# Computed ionisation energy and mean nearest-neighbour distance for films that contain titanium

The ionisation energy and mean nearest-neighbour distance in this table rest on calculations with r2SCAN+rVV10 in the unnamed plane-wave code and cover 11 films that contain titanium.

| crystal | crystal structure | film | ionisation energy (eV) | mean nearest-neighbour distance (Å) |
|---|---|---|---|---|
| Ti3Pb2O8(110) | C2/m | 10.6 Å | 5.70 | 1.94 |
| Cs2TiBr3Cl3(11-20) | R3m | 11.1 Å | 6.78 | 2.67 |
| TiO2(110) | rutile | 9.6 Å | 7.72 | 1.88 |
| TiNiGe(110) | half-Heusler | 9.9 Å | 4.37 | 2.37 |
| KLaTi2O6(100) | I-42m | 5.5 Å | 5.29 | 1.97 |
| TiSi(100) | Pnma | 6.5 Å | 3.02 | 2.43 |
| HfTiO4(100) | C2/m | 15.4 Å | 6.24 | 1.94 |
| ZrTi3O8(010) | Cmmm | 10.0 Å | 7.37 | 1.91 |
| TiGeO4(100) | Cmmm | 12.8 Å | 7.94 | 1.85 |
| ZrTiO4(100) | Pmma | 3.9 Å | 7.37 | 1.90 |
| KLaTiO4(100) | P4/nmm | 9.5 Å | 4.69 | 2.10 |

Of all entries, Cs2TiBr3Cl3(11-20) has the largest mean nearest-neighbour distance (2.67 Å) and TiGeO4(100) the smallest mean nearest-neighbour distance (1.85 Å). As a rule, the ionisation energy is lower where the mean nearest-neighbour distance is larger, with some exceptions. Cs2TiBr3Cl3(11-20) runs against this trend. Its mean nearest-neighbour distance is larger than that of KLaTi2O6(100) (2.67 Å against 1.97 Å), yet its ionisation energy is higher (6.78 eV against 5.29 eV).